This exercise uses 9 crystals of four elements. Their band gaps come from calculations with sX-LDA in VASP. The crystal structures were relaxed beforehand with HSE06. Note the mean atomic mass column. It is taken from the formula, not from the calculations.

| crystal | structure | band gap (eV) | mean atomic mass (u) |
|---|---|---|---|
| Sc2In2P3F3 | C2 | 0.859 | 46.95 |
| Ga2CuPS2 | I-4m2 | 1.525 | 49.68 |
| ScInCu2S4 | P222_1 | 2.191 | 51.89 |
| Cu2HgGeS4 | I-42m | 1.277 | 66.07 |
| In2CdSiO6 | R-3 | 2.663 | 46.61 |
| BaNaVF6 | P312 | 5.184 | 36.14 |
| Sc2GeSnO7 | Cm | 5.182 | 35.75 |
| AlGa3Ag4S8 | C2 | 2.259 | 57.76 |
| Cs2NiBrCl5 | I4mm | 1.366 | 64.63 |

As a rule, the mean atomic mass is lower in the crystals whose band gap is larger. The rule is not strict. The trend has exceptions. One is AlGa3Ag4S8. Its band gap is 2.259 eV, above the 0.859 eV of Sc2In2P3F3. But its mean atomic mass, 57.76 u, is higher than the 46.95 u of Sc2In2P3F3. BaNaVF6 has the largest band gap in the table, 5.184 eV. The smallest band gap belongs to Sc2In2P3F3, with 0.859 eV.